# A table of crystals that contain magnesium with their refractive index, bulk modulus and band gap

The table below lists the refractive index, bulk modulus and band gap of 14 crystals that contain magnesium, all calculated with PBEsol in VASP 6.6.1.

| crystal | structure | long-wavelength refractive index | bulk modulus (GPa) | band gap (eV) |
|---|---|---|---|---|
| MgTe | rock salt | 2.986 | 50.4 | 0.4 |
| MgZrInIr | F-43m | 4.493 | 142.2 | 0.8 |
| SrMg2Sb2 | P-3m1 | 3.201 | 40.8 | 0.9 |
| Mg3CdO4 | Pm-3m | 1.988 | 154.6 | 1.1 |
| Y2MgS4 | spinel | 2.368 | 66.6 | 1.7 |
| Mg3TeSeS | Imm2 | 2.223 | 46.3 | 1.9 |
| Ba2MgS3 | P-3m1 | 2.361 | 52.9 | 1.9 |
| CaMgAlAgS4 | I-4 | 2.220 | 58.0 | 2.2 |
| Mg2CdS3 | I-4m2 | 2.170 | 59.3 | 2.4 |
| MgZnS2 | P-4m2 | 2.241 | 67.6 | 2.6 |
| Mg4ZrSnO8 | F-43m | 1.940 | 151.5 | 2.6 |
| Cs2Mg2I3Br3 | P-6m2 | 1.860 | 12.7 | 3.5 |
| MgCl2 | Pnnm | 1.760 | 37.3 | 4.8 |
| Mg3ZnF8 | Immm | 1.458 | 104.0 | 5.4 |

Of all the crystals in the table, Mg3CdO4 has the highest bulk modulus, 154.6 GPa, and Cs2Mg2I3Br3 the lowest, 12.7 GPa. If we sort the crystals by band gap, their bulk modulus follows no clear pattern.